### Calculated volume per atom and band gap of crystals of space group F-43m that contain antimony

Calculations with r2SCAN in the unnamed plane-wave code gave the volume per atom and band gap of the 8 crystals of space group F-43m that contain antimony in this table.

```
crystal,volume per atom (Å³),band gap (eV)
Ga2SbP,24.431,0.000
Li2PtSb,15.691,0.000
Ga8Sb7P,27.691,0.000
Ga7InSb8,29.605,0.184
LiLuRhSb,17.412,0.775
Li2AgSb,18.095,0.659
Ga8SbP7,21.245,1.190
CsKAgSbCl6,30.221,1.613
```

No clear link between volume per atom and band gap appears in these data.